### Calculated band gaps of crystals of space group P4mm

For 11 crystals of space group P4mm, the table gives the band gaps as we calculate them with HSE06, using VASP. We relax the crystal structures with PBE before these calculations. We add the mean atomic mass from the formula. It is not a result of the calculations.

<table>
<tr><th>crystal</th><th>band gap (eV)</th><th>mean atomic mass (u)</th></tr>
<tr><td>MgTiO3</td><td>4.69</td><td>24.03</td></tr>
<tr><td>NaHf2BiO6</td><td>4.11</td><td>68.49</td></tr>
<tr><td>HfTi2Pb3O9</td><td>3.08</td><td>69.32</td></tr>
<tr><td>BaCa2AsP</td><td>2.31</td><td>64.68</td></tr>
<tr><td>La2AsClF2</td><td>0.87</td><td>71.03</td></tr>
<tr><td>CaTiO3</td><td>3.87</td><td>27.19</td></tr>
<tr><td>ZrHfPb2O6</td><td>3.24</td><td>78.01</td></tr>
<tr><td>NaBiBr2F2</td><td>2.42</td><td>71.63</td></tr>
<tr><td>LiNbO3</td><td>3.40</td><td>29.57</td></tr>
<tr><td>La2SbClF2</td><td>0.69</td><td>78.84</td></tr>
<tr><td>La2BiClF2</td><td>0.60</td><td>93.37</td></tr>
</table>

As a tendency, the table pairs a higher mean atomic mass with a smaller band gap. ZrHfPb2O6 and BaCa2AsP go against this tendency: ZrHfPb2O6 has the higher mean atomic mass (78.01 u against 64.68 u), yet its band gap is larger, 3.24 eV against 2.31 eV. We find nearly the same mean atomic mass for ZrHfPb2O6 and La2SbClF2, 78.01 u and 78.84 u, while their values of band gap, 3.24 eV and 0.69 eV, differ clearly. Calculations like these cannot tell whether every listed crystal can be made, and some exist only on paper.